**Crystals with the zinc-blende structure: Debye temperature and band gap**

Here we compare 16 crystals with the zinc-blende structure. For each one the table gives the Debye temperature and band gap. The values come from r2SCAN calculations in GPAW 26.7.0.

```
crystal  elastic Debye temperature (K)  band gap (eV)
CdSe                               183           1.02
ZnS                                367           2.73
ZnSe                               283           1.90
InP                                305           1.03
LiBr                               179           5.61
AlAs                               406           1.82
CsF                                 76           5.24
BP                                1098           1.42
AlSb                               299           1.52
YSe                                154           0.00
BeSe                               466           3.13
TaC                                394           0.00
HgSe                               142           0.00
TiC                                498           0.70
BeTe                               340           2.37
MgO                                618           4.34
```

BP has the highest Debye temperature in the table, at 1098 K. CsF has the lowest, at 76 K. In this table the Debye temperature and the band gap show no clear relation. The series ZnSe 283 K, CdSe 183 K, HgSe 142 K changes one element down a group. The Debye temperature shrinks at every step.